# Table of net spin moment per atom, degree of spin polarisation near the Fermi level and density of states near the Fermi level for crystals of the CsCl type

For each of 6 crystals of the CsCl type, the net spin moment per atom, degree of spin polarisation near the Fermi level and density of states near the Fermi level were calculated with r2SCAN+rVV10 using VASP 6.6.1 and are given in the table below. Structures: relaxed in advance with PBEsol, not with the method used for these values.

```
crystal	net moment per atom (μB)	degree of spin polarisation (%)	DOS within 0.2 eV of the Fermi level (states/eV per atom)
TiCo	0.4	66.0	0.606
CoGe	0.5	31.6	0.245
MnFe	1.7	41.0	0.991
FeNi	1.9	78.4	1.249
MnRh	2.1	72.3	0.816
FeCo	2.4	32.4	0.373
```

The density of states near the Fermi level and the degree of spin polarisation near the Fermi level tend to rise together. Where the density of states near the Fermi level is higher, the degree of spin polarisation near the Fermi level is mostly higher. The tendency does not hold for MnFe and TiCo. Although MnFe has the higher density of states near the Fermi level, 0.991 states/eV per atom against 0.606 states/eV per atom, its degree of spin polarisation near the Fermi level of 41.0 % is lower than the 66.0 % of TiCo.